The following values are calculated, not measured: layer spacing and interlayer binding energy for 6 sheets that contain molybdenum, obtained with PBE+D3(BJ) in VASP.

| crystal | form | layer spacing (Å) | binding energy of the two layers (J/m²) |
|---|---|---|---|
| MoTeSe | turned 180°, Te over Mo | 6.61 | 0.5732 |
| MoSe2 | parallel, Se over a hollow | 6.36 | 0.5290 |
| MoS2 | parallel, S over a hollow | 6.03 | 0.5022 |
| MoTeS | parallel, S over Te | 7.07 | 0.3740 |
| MoSeS | turned 180°, Se over S | 6.79 | 0.3540 |
| MoTe2 | parallel, Te over Te | 7.63 | 0.3475 |

Of the crystals listed, MoTeSe has the highest interlayer binding energy, at 0.5732 J/m², while MoTe2 has the lowest, at 0.3475 J/m². There is a general tendency for the interlayer binding energy to be lower in crystals whose layer spacing is larger, with some departures. An exception is MoTeSe: its layer spacing (6.61 Å) is larger than that of MoS2 (6.03 Å), yet its interlayer binding energy (0.5732 J/m²) is higher than that of MoS2 (0.5022 J/m²).